Computed minimum direct gaps for crystals of space group Pnma

The table below lists the minimum direct gaps of 17 crystals of space group Pnma, calculated with r2SCAN in VASP. All structures had first been relaxed with a separate method, PBEsol. You can get the mean atomic mass from the formula alone, without any calculation of the crystal.

| crystal | minimum direct gap (eV) | mean atomic mass (u) |
|---|---|---|
| CsPbI3 | 2.88 | 144.2 |
| CsPbBr3 | 3.36 | 116.0 |
| CsPbCl3 | 3.90 | 89.3 |
| PbF2 | 5.02 | 81.7 |
| YbH2 | 4.46 | 58.4 |
| CdSnO3 | 1.58 | 55.8 |
| LaYO3 | 5.09 | 55.2 |
| SrCaSi | 0.67 | 51.9 |
| ZnIn2O4 | 1.23 | 51.3 |
| V2PbO6 | 2.31 | 45.0 |
| LiHgPO4 | 2.09 | 43.2 |
| KSbO3 | 0.28 | 41.8 |
| LiCdPO4 | 4.04 | 30.6 |
| LiNbO3 | 2.92 | 29.6 |
| Na2S | 2.95 | 26.0 |
| GaHO2 | 4.34 | 25.7 |
| Li3PO4 | 6.61 | 14.5 |

- Start with the extremes: the minimum direct gap is largest for Li3PO4, at 6.61 eV, and smallest for KSbO3, at 0.28 eV.
- There is no clear tendency between minimum direct gap and mean atomic mass among these crystals.
- CsPbI3 and LiNbO3 have nearly the same minimum direct gap (2.88 eV and 2.92 eV), but their mean atomic mass differs clearly: 144.2 u against 29.6 u.